What follows is a table of 14 films that contain indium. For each, the band gap, surface energy, electron affinity and mean nearest-neighbour distance come from calculations with PBEsol, carried out in VASP 6.6.1.

| crystal | crystal structure | film | band gap (eV) | surface energy (J/m²) | electron affinity (eV) | mean nearest-neighbour distance (Å) |
|---|---|---|---|---|---|---|
| AlGaIn3P5(010) | Imm2 | 6.0 Å | 0.252 | 0.822 | 4.946 | 2.43 |
| In3Sb2P(010) | Imm2 | 6.7 Å | 0.263 | 0.505 | 4.536 | 2.66 |
| InAs(110) | zinc blende | 6.4 Å | 0.357 | 0.582 | 4.564 | 2.63 |
| Al2InP3(11-20) | P3m1 | 5.9 Å | 0.527 | 0.894 | 5.020 | 2.37 |
| ScInCu2O4(010) | C2/m | 4.9 Å | 0.730 | 1.089 | 3.679 | 1.87 |
| In5Sb3As2(11-20) | R3m | 9.0 Å | 0.757 | 0.425 | 3.947 | 2.72 |
| AlInSbAs(11-20) | R3m | 8.6 Å | 0.859 | 0.434 | 4.079 | 2.57 |
| AlInCdO4(11-20) | R3m | 5.0 Å | 0.986 | 1.090 | 4.705 | 1.94 |
| AlInP2(11-20) | P3m1 | 6.0 Å | 1.095 | 0.764 | 4.505 | 2.39 |
| Ga2In3P5(100) | I-4m2 | 8.0 Å | 1.101 | 0.715 | 4.083 | 2.43 |
| InI(010) | Cmcm | 18.7 Å | 1.173 | 0.138 | 3.397 | 3.20 |
| YSc2In3N6(100) | C2/m | 7.0 Å | 1.237 | 1.186 | 3.095 | 2.25 |
| AlInAs2(11-20) | R3m | 4.2 Å | 1.679 | 0.536 | 3.724 | 2.48 |
| CsInO2(11-20) | P6_3/mmc | 6.8 Å | 2.112 | 0.411 | 2.084 | 2.28 |

No crystal here exceeds CsInO2(11-20) in band gap, which reaches 2.112 eV, and none falls below AlGaIn3P5(010), at 0.252 eV. As a rule of thumb, the band gap runs against the electron affinity here. A crystal whose electron affinity is larger mostly has a band gap that is smaller.

The tendency does not hold everywhere. Compared with ScInCu2O4(010), AlInP2(11-20) has a larger electron affinity (4.505 eV against 3.679 eV) but a larger band gap (1.095 eV against 0.730 eV). Compare ScInCu2O4(010) and AlInAs2(11-20). Their electron affinity hardly differs, at 3.679 eV and 3.724 eV, while their band gap is clearly apart, at 0.730 eV and 1.679 eV.